For 12 point defects in crystals that contain gallium I computed the maximum gap near the Fermi level and maximum atomic spin moment with LDA in GPAW. The table gives the results. The calculations start from structures previously relaxed with r2SCAN.

```json
[
  {"crystal": "LaGaO3", "crystal structure": "R-3c", "defect": "4.17% P", "max. gap near the Fermi level (eV)": 1.726, "max. spin moment of an atom (μB)": 0.22},
  {"crystal": "AlGa3O6", "crystal structure": "R3", "defect": "Zn-doped, cell of 40 atoms", "max. gap near the Fermi level (eV)": 3.212, "max. spin moment of an atom (μB)": 0.11},
  {"crystal": "Ga2O3", "crystal structure": "R-3c", "defect": "Ga vacancy, cell of 39 atoms", "max. gap near the Fermi level (eV)": 2.539, "max. spin moment of an atom (μB)": 0.32},
  {"crystal": "Ga2CdSe4", "crystal structure": "I-4", "defect": "Ga vacancy (site 1 of 2), cell of 34 atoms", "max. gap near the Fermi level (eV)": 0.738, "max. spin moment of an atom (μB)": 0.10},
  {"crystal": "Ga3AlN4", "crystal structure": "P-43m", "defect": "Pb-doped, cell of 32 atoms", "max. gap near the Fermi level (eV)": 1.379, "max. spin moment of an atom (μB)": 0.11},
  {"crystal": "GaP", "crystal structure": "zinc blende", "defect": "6.25% Se", "max. gap near the Fermi level (eV)": 0.541, "max. spin moment of an atom (μB)": 0.17},
  {"crystal": "Ga3AsN2", "crystal structure": "Cmc2_1", "defect": "Ga vacancy (3-fold site), cell of 35 atoms", "max. gap near the Fermi level (eV)": 0.668, "max. spin moment of an atom (μB)": 0.14},
  {"crystal": "GaN", "crystal structure": "zinc blende", "defect": "V-doped, cell of 32 atoms", "max. gap near the Fermi level (eV)": 2.174, "max. spin moment of an atom (μB)": 1.63},
  {"crystal": "AlGaO3", "crystal structure": "R32", "defect": "12.5% Zn", "max. gap near the Fermi level (eV)": 3.691, "max. spin moment of an atom (μB)": 0.11},
  {"crystal": "MgScGaO4", "crystal structure": "Imma", "defect": "Ga vacancy, cell of 27 atoms", "max. gap near the Fermi level (eV)": 2.908, "max. spin moment of an atom (μB)": 0.29},
  {"crystal": "AlGa4InP6", "crystal structure": "P3m1", "defect": "Ti-doped, cell of 36 atoms", "max. gap near the Fermi level (eV)": 0.472, "max. spin moment of an atom (μB)": 0.57},
  {"crystal": "Al2Ga2SiO8", "crystal structure": "Cm", "defect": "12.5% N", "max. gap near the Fermi level (eV)": 1.913, "max. spin moment of an atom (μB)": 0.28}
]
```

Across these crystals, the maximum atomic spin moment shows no clear dependence on the maximum gap near the Fermi level. Split by whether they contain nitrogen, the crystals give mean maximum atomic spin moments of 0.63 μB (the 3 that do) and 0.24 μB (the rest).